We calculated the mean nearest-neighbour distance and density of 16 crystals of space group I-42d with SevenNet-0+D3(BJ), using SevenNet 0.13.0. The results are shown in the table below. The column with the mean atomic mass is different from the others, because it depends only on the formula and not on any calculation.

\begin{tabular}{lrrr}
\hline
crystal & mean nearest-neighbour distance (Å) & density (g/cm³) & mean atomic mass (u) \\
\hline
GaCuTe2 & 2.570 & 6.0 & 97.12 \\
MgSnP2 & 2.518 & 3.5 & 51.24 \\
CdGeAs2 & 2.503 & 5.5 & 83.72 \\
MgGeAs2 & 2.483 & 4.2 & 61.69 \\
ZnSnP2 & 2.406 & 4.6 & 61.51 \\
GaCuSe2 & 2.404 & 5.6 & 72.80 \\
AgGaS2 & 2.350 & 4.7 & 60.43 \\
GaCuS2 & 2.278 & 4.5 & 49.35 \\
AuBS2 & 2.062 & 7.3 & 67.97 \\
CuBS2 & 2.010 & 4.2 & 34.62 \\
Zn2SnO4 & 1.984 & 6.0 & 44.78 \\
InAlN2 & 1.970 & 5.5 & 42.45 \\
MgSiN2 & 1.837 & 3.2 & 20.10 \\
Zn2GeO4 & 1.835 & 5.1 & 38.20 \\
Zn2SiO4 & 1.743 & 4.6 & 31.83 \\
SiO2 & 1.625 & 2.2 & 20.03 \\
\hline
\end{tabular}

The mean nearest-neighbour distance and the mean atomic mass tend to go together here. In most cases, a crystal whose mean nearest-neighbour distance is larger also has a mean atomic mass that is higher, although there can be exceptions. MgSnP2 does not follow this pattern. Its mean nearest-neighbour distance of 2.518 Å is larger than the 2.404 Å of GaCuSe2, yet its mean atomic mass, 51.24 u, is lower than that of GaCuSe2 (72.80 u). For MgSnP2 the mean nearest-neighbour distance is 2.518 Å, and for CdGeAs2 it is 2.503 Å, which is very close. The mean atomic mass of the two is not close at all: 51.24 u compared with 83.72 u.